**Calculated electron affinity and ionisation energy of single layers**

Listed below are the electron affinity and ionisation energy of 9 single layers. All values were obtained from PBEsol+D3(BJ) calculations in GPAW 26.7.0. The structures used in these calculations had previously been relaxed with PBE.

```
crystal,electron affinity (eV),ionisation energy (eV)
BiSbS3,5.33,5.98
BiSbSeS2,5.27,5.84
Bi3Sb3Se5S4,5.18,5.73
BiSbSe3,5.12,5.68
Bi3Sb3Se8S,5.11,5.67
InS,4.61,6.25
LaBiSe2O,4.52,5.38
LaBiS2O,4.50,5.32
LaBiSeSO,4.44,5.28
```

A higher ionisation energy is mostly accompanied by a larger electron affinity in this table. Compared with Bi3Sb3Se5S4, InS has a higher ionisation energy (6.25 eV against 5.73 eV) and nevertheless a smaller electron affinity (4.61 eV against 5.18 eV).